A table of change in volume per atom and distance to the site's neighbours for phosphorus-doped crystals

Below are the change in volume per atom and distance to the site's neighbours of 10 phosphorus-doped crystals. All values were calculated with PBEsol in Quantum ESPRESSO.

```
crystal	crystal structure	defect	change in volume (%)	mean distance to neighbours (Å)
PbTe	rock salt	P-doped, cell of 32 atoms	-2.02	2.964
Si3Sn5	P-43m	P-doped, cell of 32 atoms	0.54	2.640
SrAl2InAs	P3m1	P-doped, cell of 30 atoms	-0.79	2.570
InN	rock salt	P-doped, cell of 32 atoms	3.89	2.495
SrAlSnH	P3m1	P-doped, cell of 36 atoms	-1.69	2.452
Nb3CN2	P-6m2	P-doped, cell of 24 atoms	3.49	2.350
WMoN2	P6_3/mmc	P-doped, cell of 32 atoms	2.94	2.299
GaInN2	P3m1	P-doped, cell of 36 atoms	3.25	2.281
BeSiCO	Pmm2	P-doped, cell of 32 atoms	4.54	2.076
NaO	P-62m	P-doped, cell of 36 atoms	5.88	1.656
```

- The distance to the site's neighbours ranges from 1.656 Å for P-doped NaO to 2.964 Å for P-doped PbTe.
- The change in volume per atom and the distance to the site's neighbours tend to move in opposite directions: a larger change in volume per atom usually goes with a smaller distance to the site's neighbours.
- The tendency does not hold for P-doped InN and P-doped WMoN2. Although the change in volume per atom of P-doped InN is larger (3.89 % against 2.94 %), its distance to the site's neighbours is larger (2.495 Å against 2.299 Å).